Computed minimum direct gaps for crystals that contain germanium

Calculation setup: PBE0, code VASP 6.6.1. The table gives minimum direct gaps for 11 crystals that contain germanium. Structures were not relaxed at this level but taken from an LDA relaxation. Unlike the other columns, mean atomic mass follows from the formula and was not calculated.

| crystal | structure | mean atomic mass (u) | minimum direct gap (eV) |
|---|---|---|---|
| Si14GeSn | P-42m | 36.5 | 1.5 |
| Si2GeO6 | C222 | 25.0 | 7.6 |
| GeO2 | rutile | 34.9 | 4.7 |
| Si2Ge | P3m1 | 42.9 | 2.5 |
| Si2GeSn | Pmm2 | 61.9 | 1.6 |
| Ge5SnN8 | R-3m | 42.4 | 3.6 |
| GePbSe3 | Cm | 103.3 | 0.8 |
| HfGe5N8 | R-3m | 46.7 | 3.2 |
| TiGeC2 | P6_3mc | 36.1 | 2.9 |
| GeSnTe2 | R3m | 111.6 | 1.0 |
| SiGe3 | P-3m1 | 61.5 | 1.5 |

- Sorting by minimum direct gap roughly reverses the order by mean atomic mass, with a larger minimum direct gap usually meaning a lower mean atomic mass.
- HfGe5N8 and Si14GeSn do not fit the tendency. The minimum direct gap of HfGe5N8 is larger (3.2 eV against 1.5 eV), while its mean atomic mass is higher (46.7 u against 36.5 u).
- The largest minimum direct gap in the table belongs to Si2GeO6 (7.6 eV), the smallest to GePbSe3 (0.8 eV).